For 12 crystals of 5 elements, the table gives the formation energy, band gap and mean nearest-neighbour distance as obtained from PBEsol calculations carried out with VASP.

| crystal | formation energy (eV/atom) | band gap (eV) | mean nearest-neighbour distance (Å) |
|---|---|---|---|
| CsRbInAgI6 (F-43m) | -1.0196 | 0.000 | 3.163 |
| Ti2Al6Co2NiCu (Pmm2) | -0.3783 | 0.000 | 2.573 |
| Al4In4Bi4AsP3 (Imm2) | -0.0568 | 0.000 | 2.551 |
| Cd2Ge2Bi2AsP (C2) | 0.1049 | 0.000 | 2.526 |
| AlGa2InSbAs3 (Pm) | -0.2314 | 0.214 | 2.493 |
| Ga3InSbAs2P (Pm) | -0.1891 | 0.000 | 2.460 |
| Zn2Be2Te2SeS (P3m1) | -0.4485 | 0.996 | 2.361 |
| Ca2MgCdI2N2 (Cmm2) | -0.7562 | 0.636 | 2.344 |
| KSrHfBiO6 (P4_2/mmc) | -2.3285 | 0.584 | 2.230 |
| BaSrZrSnO6 (P4_2/mmc) | -2.8771 | 3.525 | 2.227 |
| Sr4Zr2HfTiO12 (P4/m) | -3.3892 | 2.769 | 2.131 |
| ZnCuH4S2O10 (P-1) | -1.2921 | 0.594 | 1.380 |

If the crystals are compared in pairs, the one with the larger mean nearest-neighbour distance mostly has the smaller band gap. Zn2Be2Te2SeS and KSrHfBiO6 show that the rule can fail. The mean nearest-neighbour distance is larger for Zn2Be2Te2SeS (2.361 Å) than for KSrHfBiO6 (2.230 Å), whereas the band gap is larger for Zn2Be2Te2SeS (0.996 eV) than for KSrHfBiO6 (0.584 eV).

Compared with measurements, PBEsol usually underestimates band gaps.